**Crystals of space group C2/m: transverse speed of sound and Young's modulus**

For 8 crystals of space group C2/m, we calculate the transverse speed of sound and Young's modulus with PBEsol, running the calculations in the unnamed plane-wave code, and collect the results in the table below.

| crystal | transverse speed of sound (km/s) | Young's modulus (GPa) |
|---|---|---|
| TaWSi4 | 4.262 | 408 |
| Ti2Co3PtIr2 | 3.387 | 397 |
| TiMo6 | 3.304 | 278 |
| Nb2Mo3 | 3.154 | 257 |
| ThZr2O6 | 2.939 | 149 |
| Al2NiS4 | 3.496 | 113 |
| LaGa2Ag3O6 | 2.328 | 103 |
| W2S3O3 | 2.438 | 75 |

TaWSi4 has the highest Young's modulus in the table, 408 GPa, while W2S3O3 has the lowest, 75 GPa. Crystals with a higher transverse speed of sound mostly have a higher Young's modulus as well. The trend does not hold for Al2NiS4 and TiMo6. The transverse speed of sound of Al2NiS4 (3.496 km/s) exceeds that of TiMo6 (3.304 km/s), while the Young's modulus of Al2NiS4 (113 GPa) is lower than the 278 GPa of TiMo6. The mean Young's modulus reaches 109 GPa in the 3 crystals that contain oxygen and 291 GPa in the remaining crystals.